Here are 10 crystals that contain tantalum, with their mean nearest-neighbour distance and density as calculated with MACE-MPA-0 using MACE. Of all the numbers in the table, only the mean atomic mass is fixed by the formula instead of calculated.

| crystal | structure | mean atomic mass (u) | mean nearest-neighbour distance (Å) | density (g/cm³) |
|---|---|---|---|---|
| Ta2Mn2O7 | Fd-3m | 53.1 | 2.049 | 6.9 |
| LuScTa2O8 | I-4m2 | 59.2 | 1.914 | 7.1 |
| Ba2TaInO6 | P4/mmm | 66.6 | 2.206 | 7.4 |
| TaNb3P4 | C2/m | 72.9 | 2.456 | 7.4 |
| Sr3Hf2TaO9 | P4/mmm | 63.0 | 2.215 | 7.5 |
| HfTiTa2O8 | I4/mmm | 59.7 | 2.151 | 9.5 |
| TaWSi3Ge | P4mm | 86.9 | 2.639 | 10.0 |
| TaNb2N3 | Amm2 | 68.1 | 2.219 | 10.4 |
| Ti2TaNbRu4 | P4/mmm | 96.7 | 2.672 | 10.5 |
| TaCo2Ru | P4/mmm | 100.0 | 2.640 | 12.7 |

Where the mean atomic mass is higher, the mean nearest-neighbour distance is mostly larger too. LuScTa2O8 and Ta2Mn2O7 go against this tendency. LuScTa2O8 has the higher mean atomic mass (59.2 u against 53.1 u), yet its mean nearest-neighbour distance is smaller than that of Ta2Mn2O7: 1.914 Å compared with 2.049 Å.